### Point defects in crystals that contain silver and their calculated maximum gap near the Fermi level and defect formation energy

For 6 point defects in crystals that contain silver, I calculated the maximum gap near the Fermi level and defect formation energy with PBE, using ABINIT. The values are collected below.

```
crystal     crystal structure                             defect  max. gap near the Fermi level (eV)  defect formation energy (eV)
Ag4Br3Cl                Pm-3m       Cl vacancy, cell of 31 atoms                                 0.6                         2.559
AgGaS2                  I-42d  Ag interstitial, cell of 33 atoms                                 0.8                         2.328
AgBr                rock salt       Br vacancy, cell of 31 atoms                                 0.5                         1.718
AgCl                rock salt   O interstitial, cell of 33 atoms                                 0.9                         1.410
Cs2InAgBr6              Fm-3m   H interstitial, cell of 31 atoms                                 0.6                         0.854
Li2AlAgN2              Pmn2_1   H interstitial, cell of 25 atoms                                 0.6                         0.038
```

Comparing the defect formation energy with the maximum gap near the Fermi level across the table, no consistent relation emerges.

These are neutral defects. Their energies correspond to atoms being exchanged with the pure elements.